The following table covers 9 crystals that contain niobium. The minimum optical phonon frequency and volume per atom given there were calculated in VASP with PBEsol.

```
crystal     structure  min. optical phonon at Γ (cm⁻¹)  volume per atom (Å³)
NbB              Cmcm                              231                11.209
Zr2HfNbN4       P-6m2                              105                11.309
NbPO5          P4/nmm                               36                12.046
BaLiTiNbO6      F-43m                             -211                12.293
TiNbC             R3m                              220                13.337
TaNb3As2N2       Pmm2                               67                13.877
Nb2Mo3         I4/mmm                              114                16.104
TaNbAsP            Cm                              120                16.305
NbAl         I4_1/amd                              167                16.494
```

As far as this table shows, the minimum optical phonon frequency gives no clear indication of the volume per atom. Of the crystals in the table, NbB has the highest minimum optical phonon frequency, at 231 cm⁻¹, and BaLiTiNbO6 has the lowest minimum optical phonon frequency, at -211 cm⁻¹. In the table of phonon frequencies, a negative value should be read as an imaginary frequency. It indicates that the structure is not stable in this form.